### Table of mean nearest-neighbour distance and surface energy for films with (11-20) faces

The table below lists the mean nearest-neighbour distance and surface energy of 7 films with (11-20) faces. All values were calculated with MACE-MPA-0 in MACE.

```
crystal,crystal structure,film,mean nearest-neighbour distance (Å),surface energy (J/m²)
Hf2Ti2C3N(11-20),R-3m,4.7 Å,2.13,3.079
Ca2N(11-20),R-3m,3.6 Å,2.21,0.529
LaYO3(11-20),P3m1,5.7 Å,2.22,1.195
Ni2SbAs(11-20),P-6m2,5.6 Å,2.40,0.907
AlCuAg(11-20),P3m1,5.6 Å,2.52,0.945
AlGaIn2Sb4(11-20),P3m1,8.9 Å,2.73,0.362
Sb(11-20),R-3m,13.1 Å,2.88,0.371
```

Among these crystals, Hf2Ti2C3N(11-20) reaches the highest surface energy. The crystal with the lowest surface energy is AlGaIn2Sb4(11-20). The mean nearest-neighbour distance mostly falls as the surface energy rises. Compare AlCuAg(11-20) with Ca2N(11-20). The surface energy is 0.945 J/m² for AlCuAg(11-20) and 0.529 J/m² for Ca2N(11-20). The mean nearest-neighbour distance, however, is 2.52 Å for AlCuAg(11-20) and 2.21 Å for Ca2N(11-20), so it is larger for AlCuAg(11-20). For the 3 crystals that contain antimony, the mean surface energy is 0.547 J/m². It is 1.437 J/m² for all other crystals.